### Computed mean nearest-neighbour distance and surface energy of films that contain selenium

Calculated values of the mean nearest-neighbour distance and surface energy are reported for 15 films that contain selenium. All calculations were performed with UPET at the PET-OMat-S level.

| crystal | crystal structure | film | mean nearest-neighbour distance (Å) | surface energy (J/m²) |
|---|---|---|---|---|
| RbBSe3(001) | P2_1/c | 11.9 Å | 2.340 | 0.224 |
| CrCdSe2(11-20) | R3m | 4.2 Å | 2.519 | 0.236 |
| CdHgSeS(11-20) | R3m | 4.2 Å | 2.526 | 0.159 |
| ZrSeO(100) | P4/nmm | 5.5 Å | 2.331 | 0.878 |
| BaTiSe3(11-20) | P3m1 | 4.5 Å | 2.530 | -0.086 |
| Cd2SeS(010) | Pmc2_1 | 7.3 Å | 2.581 | 0.246 |
| MgCd2SeS2(11-20) | P3m1 | 4.2 Å | 2.462 | 0.313 |
| Cd3SeS2(11-20) | P3m1 | 8.5 Å | 2.534 | 0.301 |
| NiTeSe(11-20) | P3m1 | 5.6 Å | 2.373 | 0.552 |
| Mg2ZnSe2S(100) | Cmc2_1 | 6.2 Å | 2.464 | 0.464 |
| Sb2Te2Se(010) | Pm | 6.3 Å | 2.763 | 0.309 |
| ZnCdTeSe(11-20) | R3m | 6.4 Å | 2.539 | 0.263 |
| Mg3Se2S(010) | Cmc2_1 | 10.8 Å | 2.466 | 0.444 |
| Sr4Se3S(10-10) | R-3m | 5.0 Å | 2.934 | 0.669 |
| InHgPSe(11-20) | R3m | 12.6 Å | 2.558 | 0.315 |

Among the crystals listed, ZrSeO(100) exhibits the highest surface energy, at 0.878 J/m², while BaTiSe3(11-20) exhibits the lowest, at -0.086 J/m². The surface energy and the mean nearest-neighbour distance of the listed crystals do not appear to be correlated in any clear way.